### Calculated elastic constant C33, elastic constant C44, bulk modulus and Poisson's ratio for crystals that contain oxygen

Below are 11 crystals that contain oxygen. For each one, the table gives elastic constant C33, elastic constant C44, bulk modulus and Poisson's ratio. The values come from PBEsol calculations in the unnamed code.

| crystal | structure | C33 (GPa) | C44 (GPa) | bulk modulus (GPa) | Poisson's ratio |
|---|---|---|---|---|---|
| Ba3Zr2HfO9 | P-3m1 | 281.9 | 112 | 165.16 | 0.2470 |
| Ba2NbInO6 | P4/mmm | 236.2 | 72 | 148.00 | 0.2634 |
| Mg2TiSiO6 | R3 | 291.2 | 88 | 184.05 | 0.2683 |
| AlGaO3 | R32 | 399.2 | 106 | 231.60 | 0.2797 |
| Hf2SiGeO8 | I-4m2 | 467.6 | 96 | 220.20 | 0.3069 |
| YAlO3 | R32 | 229.3 | 75 | 181.92 | 0.3127 |
| In2O3 | R-3c | 209.0 | 60 | 166.19 | 0.3316 |
| CsAgO | I4/mmm | 46.2 | 5 | 24.52 | 0.3369 |
| LaTaGe2O8 | I-4m2 | 413.2 | 54 | 180.72 | 0.3384 |
| Ba2AgSbO6 | I4/m | 120.8 | 22 | 110.89 | 0.3441 |
| LiScO2 | P4_12_12 | 122.5 | 30 | 69.41 | 0.3686 |

The elastic constant C33 ranges from 46.2 GPa for CsAgO to 467.6 GPa for Hf2SiGeO8. Crystals with a higher elastic constant C33 mostly have a higher bulk modulus as well. Compare Ba3Zr2HfO9 with YAlO3. Ba3Zr2HfO9 has the higher elastic constant C33: 281.9 GPa against 229.3 GPa. Its bulk modulus is lower, though: 165.16 GPa against 181.92 GPa.